Calculations with PBE in SIESTA give the band gap, formation energy, effective electron mass and effective hole mass of the 11 crystals of space group P-6m2 shown in the table.

| crystal | band gap (eV) | formation energy (eV/atom) | electron mass (mₑ) | hole mass (mₑ) |
|---|---|---|---|---|
| Mn2BiBr | 0.39 | 0.09 | 0.36 | 0.434 |
| K2Be2BiAs | 0.34 | -0.17 | 0.45 | 0.225 |
| K2Be2AsP | 0.86 | -0.42 | 0.42 | 0.377 |
| Ca2BiBr | 0.32 | -1.31 | 0.10 | 0.199 |
| BaLa3P3S | 0.76 | -1.46 | 0.98 | 0.392 |
| BaLa3As3S | 0.72 | -1.47 | 1.04 | 0.337 |
| Lu2Se2S | 0.83 | -1.67 | 0.98 | 0.256 |
| Sc5GaN6 | 1.01 | -1.73 | 0.54 | 0.303 |
| La2Se2S | 1.15 | -1.86 | 0.74 | 0.413 |
| Al2CuAuO4 | 1.04 | -1.96 | 0.63 | 0.545 |
| AlGaIn2O6 | 1.44 | -1.97 | 0.21 | 1.769 |

In most cases the band gap is larger where the effective hole mass is larger. Mn2BiBr departs from this: its effective hole mass is larger than that of Sc5GaN6 (0.434 mₑ against 0.303 mₑ), yet its band gap is smaller (0.39 eV against 1.01 eV). Ca2BiBr has the smallest effective hole mass (0.199 mₑ), and AlGaIn2O6 the largest (1.769 mₑ). Calculated with PBE, band gaps usually fall below the measured values.